# Crystals of space group P-4m2 that contain phosphorus: Grüneisen parameter, elastic constant C12 and heat capacity at 300 K

Calculations with PET-OMAD-S in UPET give the Grüneisen parameter, elastic constant C12 and heat capacity at 300 K of the 9 crystals of space group P-4m2 that contain phosphorus shown in the table.

| crystal | Grüneisen parameter at 300 K | C12 (GPa) | isobaric heat capacity at 300 K (J/(K·mol of atoms)) |
|---|---|---|---|
| InB3P4 | 0.69 | 52.9 | 17.7 |
| GaBP2 | 0.77 | 46.9 | 19.2 |
| Al3InP4 | 0.46 | 36.4 | 21.3 |
| Al4AsP3 | 0.45 | 34.7 | 21.1 |
| AlIn3P4 | 0.65 | 34.1 | 22.3 |
| AlGa2InP4 | 0.59 | 32.3 | 21.9 |
| AlGa3P4 | 0.57 | 31.3 | 21.7 |
| In4AsP3 | 0.58 | 29.0 | 23.0 |
| Ga4AsP3 | 0.67 | 27.8 | 22.4 |

Crystals with a higher elastic constant C12 generally have a lower heat capacity at 300 K. AlIn3P4 departs from this: its elastic constant C12 is higher than that of AlGa3P4 (34.1 GPa against 31.3 GPa), yet its heat capacity at 300 K is higher (22.3 J/(K·mol of atoms) against 21.7 J/(K·mol of atoms)). Down the group the elastic constant C12 neither rises nor falls steadily: Al4AsP3 34.7 GPa, Ga4AsP3 27.8 GPa, In4AsP3 29.0 GPa.